This table holds the calculated densities of states near the Fermi level of 9 crystals of space group I4/mmm. The calculations were done in FLEUR at the PBEsol level. Keep in mind that the mean atomic mass comes from the chemical formula, not from the calculations.

```
crystal,mean atomic mass (u),DOS within 0.2 eV of the Fermi level (states/eV per atom)
Pt5Rh3,160.52,1.74
ErPt2Si2,122.72,3.65
In2Cd,114.02,0.42
W4N3,111.05,0.68
AgPdSn,111.00,0.34
TlCu2S2,79.12,0.53
YRu2P2,70.60,0.37
CaPd2Si2,61.82,0.51
Ti2VC3,30.45,0.35
```

The density of states near the Fermi level is highest for ErPt2Si2 (3.65 states/eV per atom) and lowest for AgPdSn (0.34 states/eV per atom). On the whole, a higher density of states near the Fermi level tends to come with a higher mean atomic mass. This does not hold for CaPd2Si2 and AgPdSn. The density of states near the Fermi level of CaPd2Si2 is higher (0.51 states/eV per atom against 0.34 states/eV per atom), but its mean atomic mass of 61.82 u is lower than the 111.00 u of AgPdSn.